### Computed formation energy, volume per atom and density for a set of crystals of three elements

Using SIESTA at the PBEsol level, we calculated the formation energy, volume per atom and density of 11 crystals of three elements. The results are tabulated below.

| crystal | formation energy (eV/atom) | volume per atom (Å³) | density (g/cm³) |
|---|---|---|---|
| Ag3Au3Sb2 (Pmm2) | 0.1286 | 19.386 | 12.40 |
| TaNbN2 (C2) | -1.5749 | 10.666 | 11.75 |
| NbW3Si8 (C2/m) | -0.4842 | 13.667 | 8.80 |
| NiCu5Sn6 (R-3) | -0.0482 | 18.005 | 8.37 |
| In6PN5 (Cm) | -0.0966 | 17.305 | 6.32 |
| Sn2TeSe (P4/mmm) | -0.3703 | 29.447 | 6.26 |
| Ge3SnS4 (C2/m) | -0.4591 | 20.635 | 4.68 |
| Ge2N2O (Cmc2_1) | -0.6182 | 13.741 | 4.57 |
| Ti4PC (I-4m2) | -0.5558 | 15.278 | 4.25 |
| K2GeF6 (P-3m1) | -2.9553 | 13.780 | 3.55 |
| MgSiAs2 (Pna2_1) | -0.2881 | 23.856 | 3.52 |

Of the crystals listed, Sn2TeSe has the largest volume per atom (29.447 Å³) and TaNbN2 the smallest (10.666 Å³). As a rule, though not in every case, the volume per atom is larger where the formation energy is higher. The tendency does not hold for Ag3Au3Sb2 and Sn2TeSe. The formation energy is 0.1286 eV/atom for Ag3Au3Sb2 and -0.3703 eV/atom for Sn2TeSe, while the volume per atom is 19.386 Å³ and 29.447 Å³ respectively, so the volume per atom of Ag3Au3Sb2 is smaller.